**Crystals of three elements: mean nearest-neighbour distance, formation energy and density**

Here are mean nearest-neighbour distance, formation energy and density for 9 crystals of three elements. None of these are measured. They were calculated with PBE in Quantum ESPRESSO 7.5. The mean atomic mass does not depend on the method. It follows from the formula.

```
crystal,mean nearest-neighbour distance (Å),formation energy (eV/atom),mean atomic mass (u),density (g/cm³)
MgScAu6 (P-3m1),2.935,-0.49,156.4,14.3
NbCoB (P-62m),2.280,-0.54,54.2,8.2
LaAg3Si2 (P6/mmm),2.771,-0.13,86.4,7.2
Li2SnPb (Heusler),3.041,-0.31,84.9,6.5
BaCdF4 (P4/mmm),2.488,-2.96,54.3,5.3
MgTiO3 (R-3),1.912,-2.96,24.0,3.8
Mg4ZrN4 (P-43m),2.121,-0.74,27.2,3.4
TiAlP2 (P-4m2),2.402,-0.47,34.2,2.6
SiGeO4 (P6_3mc),1.636,-2.12,27.5,2.4
```

Compare mean atomic mass and mean nearest-neighbour distance. In most cases, the crystal with the higher mean atomic mass also has the larger mean nearest-neighbour distance. MgScAu6 and Li2SnPb are one exception. The mean atomic mass of MgScAu6 is higher (156.4 u against 84.9 u). But its mean nearest-neighbour distance is smaller (2.935 Å against 3.041 Å). The mean nearest-neighbour distance ranges from 1.636 Å for SiGeO4 to 3.041 Å for Li2SnPb.